Below are formation energy, minimum direct gap, density and lattice parameter a of 8 crystals of space group P6_3mc. All values were calculated in SIESTA with PBE+D3.

```
crystal,formation energy (eV/atom),minimum direct gap (eV),density (g/cm³),a (Å)
GaTe,-0.3731,0.4,5.171,4.15
GaSe,-0.6337,0.7,4.787,3.84
Cd2HgS3,-0.7095,0.7,5.794,4.15
GaS,-0.7553,1.6,3.798,3.63
Zn2HgS3,-0.7840,0.9,5.605,3.89
ZnS,-0.8843,2.4,4.071,3.83
CdI2,-0.9538,2.4,5.600,4.26
Mg2HgS3,-1.2323,1.4,4.048,4.08
```

- The largest lattice parameter a belongs to CdI2, at 4.26 Å. The smallest lattice parameter a belongs to GaS, at 3.63 Å.
- Density and lattice parameter a tend to rise together.
- The trend does not hold for GaSe and Mg2HgS3. GaSe has the higher density, 4.787 g/cm³ against 4.048 g/cm³, but its lattice parameter a is smaller, 3.84 Å against 4.08 Å.